The surface energy and mean nearest-neighbour distance given here for 13 films with (100) faces are calculated values, obtained with MACE-MPA-0 in MACE.

```
crystal,crystal structure,film,surface energy (J/m²),mean nearest-neighbour distance (Å)
HfO2(100),C2/m,6.3 Å,1.58,1.983
AlIn2Sb3(100),I-4m2,6.8 Å,0.43,2.752
Ni2SiGe(100),P2_1,9.3 Å,0.72,2.373
Ga2InB2P5(100),I-4m2,7.2 Å,0.55,2.130
MnFeNi2(100),I-4m2,3.5 Å,1.94,2.435
AlCoRu(100),I4mm,5.7 Å,2.33,2.489
TaMo2(100),Fmmm,9.5 Å,3.37,2.670
Co6Pd(100),C2/m,8.4 Å,2.22,2.427
HfSnO4(100),Cmmm,10.2 Å,0.95,2.051
Pd2Rh(100),C2/m,20.2 Å,1.69,2.732
PdPtSiGe(100),Pmn2_1,7.1 Å,1.22,2.434
FeCoB2(100),I-4m2,5.8 Å,2.69,1.917
Ga5As3P2(100),Imm2,5.9 Å,0.64,2.375
```

- With 3.37 J/m², the surface energy of TaMo2(100) is the highest in the table. That of AlIn2Sb3(100), 0.43 J/m², is the lowest.
- The mean nearest-neighbour distance shows no clear dependence on the surface energy among these crystals.
- A mean surface energy of 2.41 J/m² is found for the 3 crystals that contain cobalt. The others average 1.31 J/m².